For 15 films that contain gold I have computed the surface energy and work function with r2SCAN, using VASP. The results are collected in the table below.

| crystal | crystal structure | film | surface energy (J/m²) | work function (eV) |
|---|---|---|---|---|
| Y5AuTe4(001) | I4/m | 12.1 Å | 0.552 | 3.2 |
| LaAu2(10-11) | P6/mmm | 10.8 Å | 0.797 | 3.2 |
| Sc3AuRu2(101) | P4/mmm | 12.3 Å | 2.115 | 3.3 |
| LuAu(110) | CsCl type | 9.8 Å | 1.157 | 3.6 |
| CuAuSn(100) | I4/mmm | 4.1 Å | 0.876 | 4.3 |
| InAu3Sb2(110) | I4/mmm | 8.4 Å | 0.410 | 4.4 |
| AgAu(11-20) | WC type | 5.7 Å | 1.041 | 4.5 |
| GaAu(100) | Pnma | 12.1 Å | 0.929 | 4.6 |
| Ag6Au7(10-11) | R-3m | 13.9 Å | 0.835 | 4.6 |
| BaAu5(10-10) | P6/mmm | 4.0 Å | 1.018 | 4.7 |
| Al5Cu4Au(010) | Cm | 8.2 Å | 1.325 | 4.8 |
| Ta8Au(110) | I4/mmm | 20.4 Å | 2.982 | 4.8 |
| AuPt(11-20) | WC type | 7.0 Å | 1.464 | 5.1 |
| AgAu2Pt3(100) | C2 | 7.0 Å | 1.215 | 5.5 |
| TlAuSe2(100) | I-4m2 | 3.7 Å | 0.221 | 5.6 |

I have looked for a pattern linking surface energy and work function in these data and found none that is clear. The surface energy ranges from 0.221 J/m² for TlAuSe2(100) to 2.982 J/m² for Ta8Au(110).